Maximum atomic spin moment, substitution energy and distance to the site's neighbours for point defects in crystals that contain hafnium, as calculated

The following table holds 8 point defects in crystals that contain hafnium. For each of them the maximum atomic spin moment, substitution energy and distance to the site's neighbours were calculated with PBE, and the program used was the unnamed code.

| crystal | crystal structure | defect | max. spin moment of an atom (μB) | substitution energy (eV) | mean distance to neighbours (Å) |
|---|---|---|---|---|---|
| HfSiO4 | I4_1/amd | As-doped, cell of 36 atoms | 0.233 | 9.298 | 2.14 |
| HfTi2WO8 | Cmm2 | Bi-doped, cell of 24 atoms | 0.486 | 5.138 | 2.30 |
| Ba2HfTiO6 | Amm2 | N-doped, cell of 40 atoms | 0.559 | 5.086 | 1.98 |
| ZrHf3O8 | P1 | N-doped, cell of 24 atoms | 0.592 | 5.209 | 2.16 |
| HfO2 | P4_2/mnm | N-doped, cell of 24 atoms | 0.601 | 5.357 | 2.15 |
| Sr2HfRuO6 | C2/m | Ag-doped, cell of 40 atoms | 1.187 | 5.777 | 2.91 |
| HfFe2 | cubic Laves | Cu-doped, cell of 24 atoms | 1.858 | 0.746 | 2.51 |
| HfTiSi2 | P2_1/m | Mn-doped, cell of 32 atoms | 2.791 | 1.935 | 2.63 |

- There is a tendency for the maximum atomic spin moment and the distance to the site's neighbours to rise together: crystals with a larger maximum atomic spin moment usually have a larger distance to the site's neighbours.
- N-doped HfO2 and Bi-doped HfTi2WO8 go against this. Although N-doped HfO2 has the larger maximum atomic spin moment of the two (0.601 μB and 0.486 μB), its distance to the site's neighbours of 2.15 Å is smaller than the 2.30 Å of Bi-doped HfTi2WO8.
- Of all the crystals in the table, Ag-doped Sr2HfRuO6 has the largest distance to the site's neighbours, 2.91 Å, and N-doped Ba2HfTiO6 the smallest, 1.98 Å.